**Computed mean nearest-neighbour distance, density and maximum zone-centre phonon frequency without LO shift for crystals that contain cadmium**

The table gives the mean nearest-neighbour distance, density and maximum zone-centre phonon frequency without LO shift calculated for 9 crystals that contain cadmium. The calculations were performed with MACE at the MACE-MPA-0 level.

```
crystal,structure,mean nearest-neighbour distance (Å),density (g/cm³),"max. phonon at Γ, no LO shift (cm⁻¹)"
NaCdHBr2,Pmmm,2.56,4.283,1649.24
MgSc2In2CdO8,Pm,2.07,5.031,647.64
CdPdO2,P4/mmm,2.16,8.241,573.26
CdCu2SnO4,P4mm,2.04,5.684,488.09
Al2Cd3Pt3,Pmm2,2.60,11.183,362.71
CdCu2SiSe4,Ama2,2.39,5.121,351.76
Cd2Sn2SeS3,Pm,2.80,5.584,216.51
CaCdPtSn,Amm2,2.83,8.486,178.31
BaCd3Te4,Pm-3m,3.22,6.101,158.40
```

Crystals with a larger mean nearest-neighbour distance tend to have a lower maximum zone-centre phonon frequency without LO shift. An exception is found for NaCdHBr2 and CdCu2SnO4. The mean nearest-neighbour distance of NaCdHBr2 is larger (2.56 Å against 2.04 Å), yet its maximum zone-centre phonon frequency without LO shift is higher (1649.24 cm⁻¹ against 488.09 cm⁻¹). Although NaCdHBr2 and Al2Cd3Pt3 have nearly equal values of the mean nearest-neighbour distance, 2.56 Å and 2.60 Å, the maximum zone-centre phonon frequency without LO shift is 1649.24 cm⁻¹ for NaCdHBr2 and 362.71 cm⁻¹ for Al2Cd3Pt3.